In the following table you will find 8 elemental crystals together with their Poisson's ratio, estimated Vickers hardness and bulk modulus. All of these numbers were calculated with PBE in GPAW 26.7.0.

```
crystal  structure  Poisson's ratio  estimated Vickers hardness (GPa)  bulk modulus (GPa)
Ge        P4_32_12            0.179                               6.4                52.0
Ge             R-3            0.216                               5.9                55.4
Si            Cmcm            0.246                               7.1                77.3
Si             R-3            0.187                               9.5                80.1
Si            C2/m            0.228                               8.1                80.8
Si         diamond            0.216                               9.4                88.7
Si        P6_3/mmc            0.219                               9.2                88.7
C          diamond            0.073                              78.3               434.6
```

Of all the crystals here, C has the highest estimated Vickers hardness (78.3 GPa), while Ge (R-3) has the lowest (5.9 GPa). Crystals with a higher estimated Vickers hardness mostly have a higher bulk modulus as well. Si (R-3) and Si (P6_3/mmc) go against this: with 9.5 GPa against 9.2 GPa, Si (R-3) has the higher estimated Vickers hardness, while its bulk modulus (80.1 GPa) is lower than that of Si (P6_3/mmc) (88.7 GPa). Averaged over the 5 crystals that contain silicon, the estimated Vickers hardness is 8.7 GPa, compared with 30.2 GPa for the remaining crystals.